## Summary of net spin moments per atom for crystals that contain oxygen

The following table summarises net spin moments per atom for 11 crystals that contain oxygen. The values were computed in GPAW at the PBE level. The column of mean atomic mass is derived from the chemical formula alone.

| crystal | structure | mean atomic mass (u) | net moment per atom (μB) |
|---|---|---|---|
| Mn2ZnCdO4 | P4/mmm | 44 | 1.24 |
| TiFe2O4 | spinel | 32 | 1.14 |
| LaMnSbO | P4/nmm | 83 | 0.89 |
| SrFeO3 | cubic perovskite | 38 | 0.71 |
| TaMoO4 | P2_1/c | 57 | 0.49 |
| Cd2CoTeO6 | Fm-3m | 51 | 0.32 |
| CaHfRu2O6 | R32 | 52 | 0.20 |
| V3CrO6 | R3 | 30 | 0.14 |
| AlRuBi2O6 | P4/mmm | 64 | 0.10 |
| Ti8BiO7 | Cmmm | 44 | 0.03 |
| VCrO3 | R3c | 30 | 0.00 |

At the ends of the range of the net spin moment per atom stand Mn2ZnCdO4 (1.24 μB) and VCrO3 (0.00 μB). No clear relation between the mean atomic mass and the net spin moment per atom is found in this table.